This page collects calculated mean nearest-neighbour distances for 15 crystals that contain molybdenum. The calculations were carried out in SIESTA at the PBEsol level. Mean atomic masses are taken from the formulas and are not results of the calculations.

```
crystal    structure  mean nearest-neighbour distance (Å)  mean atomic mass (u)
TaMoSi         P-62m                                2.548                   102
Cr2MoO9         Cmmm                                1.808                    29
TaMo2CN2       P-6m2                                2.183                    69
Ba2MoO4       I4/mmm                                2.213                    62
HfMoCO          P3m1                                2.213                    76
NbMo7N8         P3m1                                2.152                    55
WMo3O12           P1                                1.784                    41
Sr2TiMoO6       I4/m                                2.115                    42
Ta2CdMo      Heusler                                2.826                   143
MgMoN2      P6_3/mmc                                2.127                    37
Ni6WMo         P-6m2                                2.511                    79
Nb2W2Mo           Cm                                2.744                   130
CuRuMo2         Cmmm                                2.665                    89
HfMoP2          Imm2                                2.489                    84
AlMo4Se8       F-43m                                2.447                    80
```

Crystals with a higher mean atomic mass tend to have a larger mean nearest-neighbour distance as well. TaMoSi and CuRuMo2 go against this. Although the mean atomic mass of TaMoSi (102 u) is higher than that of CuRuMo2 (89 u), a smaller mean nearest-neighbour distance is obtained for TaMoSi: 2.548 Å against 2.665 Å. Of all crystals in the table, WMo3O12 has the smallest mean nearest-neighbour distance (1.784 Å) and Ta2CdMo the largest (2.826 Å).